Distance to the site's neighbours and change in volume per atom for a set of point defects in crystals that contain nitrogen

Listed: distance to the site's neighbours and change in volume per atom of 14 point defects in crystals that contain nitrogen, computed with PBE+D3 in CP2K 2026.2.

```
crystal    crystal structure                                                                 defect  mean distance to neighbours (Å)  change in volume (%)
Sr2N                    R-3m                                                                14.3% B                           2.7959                  3.36
In4PN3                 P-43m                                             Te-doped, cell of 32 atoms                           2.7209                  2.45
KN3                   I4/mcm     C-doped, +1.5% biaxial strain in the (001) plane, cell of 32 atoms                           2.6448                  1.78
In8P3N5                 P3m1                                                                11.1% S                           2.5749                  0.09
Al4AsN3                P-43m                                              P-doped, cell of 32 atoms                           2.3751                  3.26
MgGePb2N4                I-4                                             Ag-doped, cell of 32 atoms                           2.2648                  1.15
Ge3N4                  I-43d                                              S-doped, cell of 28 atoms                           2.2638                  5.63
InN                   Cmc2_1  O-doped, −2.25% biaxial strain in the (11-20) plane, cell of 32 atoms                           2.2273                  0.51
Si3Ge3N8                  R3                                              S-doped, cell of 28 atoms                           2.2103                  5.08
Ga3InN4               Pmn2_1                                                               16.7% Sn                           2.1412                  5.86
Ge2SnN4                 Imma                                             Si-doped, cell of 28 atoms                           2.1237                  7.70
Al2PN                   R-3m                                                                14.3% C                           2.1094                 −0.29
B7PN6                  I-4m2                                                               14.3% Ge                           2.0795                 13.11
GaAlN2                  P3m1                                                               11.1% Ge                           1.9448                  1.15
```

The distance to the site's neighbours and the change in volume per atom vary independently of each other in this set, as far as can be seen.